I used SevenNet with SevenNet-l3i5 to calculate the volume per atom and density of 9 crystals of three elements. The table collects the results.

```
crystal	structure	volume per atom (Å³)	density (g/cm³)
CsCdBr3	cubic perovskite	35.63	4.52
Al5In2As7	I-4m2	25.29	4.17
AlInP2	P-4m2	23.59	3.59
Ca2ZnN2	I4/mmm	16.35	3.52
Ag2SiO3	Cmcm	15.47	5.22
NiPdGe	P6_3/mmc	13.63	9.66
Co3Ni3Cu2	P4mm	11.07	9.00
MnCoNi	I4mm	11.02	8.67
NbV2B6	R-3m	8.47	5.66
```

In this table the highest density belongs to NiPdGe, with 9.66 g/cm³, and the lowest density to Ca2ZnN2, with 3.52 g/cm³. I find that a higher density usually goes with a smaller volume per atom here. The tendency does not hold for CsCdBr3 and Ca2ZnN2. The density of CsCdBr3 is higher (4.52 g/cm³ against 3.52 g/cm³), but its volume per atom (35.63 Å³) is larger than that of Ca2ZnN2 (16.35 Å³). Because the atoms of CsCdBr3 weigh 97 u on average and those of Ca2ZnN2 weigh 35 u, CsCdBr3 ends up denser, even with more volume per atom. The same break occurs between NiPdGe and NbV2B6, too. In my data NiPdGe has a density of 9.66 g/cm³ and NbV2B6 one of 5.66 g/cm³, so the density of NiPdGe is higher. Even so, the volume per atom of NiPdGe comes out at 13.63 Å³, which is larger than the 8.47 Å³ of NbV2B6. The mean atomic mass explains the result. For NiPdGe it is 79 u, for NbV2B6 only 29 u, and this outweighs the larger volume per atom of NiPdGe, so NiPdGe is the denser of the two. Separating out the 3 crystals that contain nickel gives a mean density of 9.11 g/cm³ for them and 4.45 g/cm³ for the rest.